For 16 crystals that contain strontium, the table gives bulk modulus and band gap as calculated with WC in SIESTA. Unlike the other columns, the mean atomic mass comes from the formula, not from the calculations. These calculations say nothing about whether each crystal can be made, and a few exist only on paper.

```
crystal             bulk modulus (GPa)  mean atomic mass (u)  band gap (eV)
SrLi4N2 (I4_1/amd)                57.4                  20.5          0.935
Sr3ZrTi2O9 (P-3m1)               177.7                  39.6          2.144
Sr2TiO4 (I4/mmm)                 140.1                  41.0          1.967
SrSb2O6 (P-31m)                   98.2                  47.5          2.492
SrS2 (I4/mcm)                     55.8                  50.6          1.065
Sr2TiPbO6 (Fm-3m)                152.9                  52.6          1.618
Sr2ZrPbO6 (P4/mmm)               141.2                  57.0          1.443
SrBiSbO6 (P312)                   88.6                  57.2          1.311
BaSrHf2O6 (Fm-3m)                175.8                  67.8          3.558
SrCaAsBr (P4/mmm)                 41.8                  70.6          0.000
SrCa2PbO (P4/mmm)                 54.9                  78.2          0.000
Sr3SnO (Pm-3m)                    51.5                  79.5          0.000
Sr2CaPbO (P4/mmm)                 51.6                  87.7          0.000
Sr3PbO (Pm-3m)                    47.8                  97.2          0.000
SrSn2Pb (P4/mmm)                  42.8                 133.1          0.000
SrSnPb2 (P4/mmm)                  41.2                 155.2          0.000
```

As a rule, a higher bulk modulus goes with a larger band gap in this table. Against the trend, the band gap of Sr2TiPbO6 (1.618 eV) is smaller than that of SrSb2O6 (2.492 eV), even though the bulk modulus of Sr2TiPbO6 is higher, 152.9 GPa against 98.2 GPa.